# Values of net spin moment per atom, surface energy and mean nearest-neighbour distance across films with (110) faces

The table below lists the net spin moment per atom, surface energy and mean nearest-neighbour distance of 9 films with (110) faces, all calculated with r2SCAN in the unnamed code.

| crystal | crystal structure | film | net moment per atom (μB) | surface energy (J/m²) | mean nearest-neighbour distance (Å) |
|---|---|---|---|---|---|
| TiAlAg2(110) | P4/mmm | 8.4 Å | 0.39 | 1.31 | 2.73 |
| Ba2FeBiO6(110) | Fm-3m | 8.7 Å | 0.37 | 0.75 | 2.09 |
| Cs2TlMoF6(110) | Fm-3m | 6.8 Å | 0.30 | 0.20 | 2.27 |
| VO2(110) | rutile | 12.8 Å | 0.33 | 0.34 | 1.83 |
| FeNi(110) | P4/mmm | 7.0 Å | 1.87 | 2.58 | 2.47 |
| NbVO4(110) | I4_1md | 4.7 Å | 0.33 | 1.08 | 1.86 |
| MnRhSb(110) | half-Heusler | 8.5 Å | 1.37 | 1.22 | 2.57 |
| NiWO4(110) | P2/c | 10.6 Å | 0.33 | 0.98 | 1.86 |
| TaCrO4(110) | I4_1md | 9.3 Å | 0.50 | 1.44 | 1.90 |

The largest net spin moment per atom belongs to FeNi(110), with 1.87 μB, and the smallest net spin moment per atom to Cs2TlMoF6(110), with 0.30 μB. On the whole, the surface energy goes up as the net spin moment per atom goes up. Expect some exceptions. For Ba2FeBiO6(110) and NbVO4(110) the rule breaks down. The net spin moment per atom is 0.37 μB for Ba2FeBiO6(110) and 0.33 μB for NbVO4(110), while the surface energy is 0.75 J/m² for Ba2FeBiO6(110) and 1.08 J/m² for NbVO4(110), so the surface energy of Ba2FeBiO6(110) is lower. The 5 crystals that contain oxygen have a mean net spin moment per atom of 0.37 μB. The others average 0.98 μB.